The table reports lattice parameter b, lattice parameter a, formation energy and density for 6 crystals of space group Amm2 that contain sulfur. These values were not measured but calculated, with rVV10 in the unnamed plane-wave code.

| crystal | b (Å) | a (Å) | formation energy (eV/atom) | density (g/cm³) |
|---|---|---|---|---|
| Hg2SeS | 3.7792 | 3.91 | 0.03 | 8.6 |
| Ge2SeS | 4.0173 | 4.05 | −0.30 | 4.6 |
| WMoS6 | 4.3761 | 4.65 | −0.32 | 4.3 |
| Cd2SeS | 3.8761 | 3.94 | −0.44 | 5.7 |
| Sn2SeS | 4.2429 | 4.27 | −0.52 | 5.4 |
| Pb2SeS | 4.2664 | 4.44 | −0.58 | 7.7 |

Values of the lattice parameter a range from 3.91 Å for Hg2SeS to 4.65 Å for WMoS6. Sorting by either lattice parameter a or lattice parameter b yields one and the same sequence of crystals. Along the series Ge2SeS 4.05 Å, Sn2SeS 4.27 Å, Pb2SeS 4.44 Å, in which one element is replaced by the next member of its group, the lattice parameter a rises at each step.